Computed volume per atom and density of selected crystals of four elements

MACE calculations at the MACE-MPA-0 level gave the volume per atom and density of 11 crystals of four elements shown in the table. Values of the mean atomic mass follow from the composition and were not obtained from the calculations.

```
crystal,structure,volume per atom (Å³),mean atomic mass (u),density (g/cm³)
In2Ge2Te4S,Cm,30.756,102,5.5
Ti2MoSnS8,C2/m,20.885,47,3.8
GaB3SbAs3,R3m,17.093,56,5.4
TiVCo2Si2,P2_1/m,12.620,45,6.0
NaScHf2O6,I-42m,12.573,52,6.9
LuAlFeO4,R3m,12.218,46,6.2
YScAlN3,Amm2,12.187,34,4.6
ZrHf2GeO8,Cmmm,12.098,54,7.4
CaNiSi2O6,C2/c,11.368,25,3.7
SiGe3Sn4O16,Immm,10.890,41,6.2
AlGaCu2O4,P-6m2,10.861,36,5.5
```

The largest volume per atom in the table is that of In2Ge2Te4S, 30.756 Å³, and the smallest is that of AlGaCu2O4, 10.861 Å³. A larger volume per atom usually goes together with a higher mean atomic mass in this table. TiVCo2Si2 has a larger volume per atom than ZrHf2GeO8 (12.620 Å³ against 12.098 Å³), but its mean atomic mass is lower (45 u against 54 u). YScAlN3 and SiGe3Sn4O16 form another exception. Although YScAlN3 has a larger volume per atom than SiGe3Sn4O16 (12.187 Å³ and 10.890 Å³), the mean atomic mass of YScAlN3 (34 u) is lower than that of SiGe3Sn4O16 (41 u). Of the crystals in the table, 6 contain oxygen. Their mean volume per atom is 11.668 Å³, while that of the others is 18.708 Å³.